### Densities of states near the Fermi level for a set of crystals of space group P3m1

For 10 crystals of space group P3m1, the densities of states near the Fermi level were calculated with PBE, using VASP 6.6.1, and are collected in the table that follows. The structures on which these results rest had been relaxed with PBEsol beforehand. The mean atomic mass is given for reference. It is determined by the formula rather than by the calculations.

```
crystal    mean atomic mass (u)  DOS within 0.2 eV of the Fermi level (states/eV per atom)
RuMo3CN3                  55.37                                                       0.64
TaCr3CN3                  48.87                                                       0.41
Ti3Ta3C4                  73.45                                                       0.61
RhRu                     101.99                                                       1.08
NiRu6Mo3                  95.30                                                       1.07
In3NiAu2                 132.85                                                       0.37
SnTeSe                   108.43                                                       0.50
Ge5Sn2C                   76.57                                                       0.25
Co5CuAg2                  71.74                                                       0.80
Si2SnPbC2                 67.68                                                       0.29
```

For these crystals, knowing the mean atomic mass tells us little about the density of states near the Fermi level. The highest density of states near the Fermi level in the table belongs to RhRu (1.08 states/eV per atom), the lowest to Ge5Sn2C (0.25 states/eV per atom).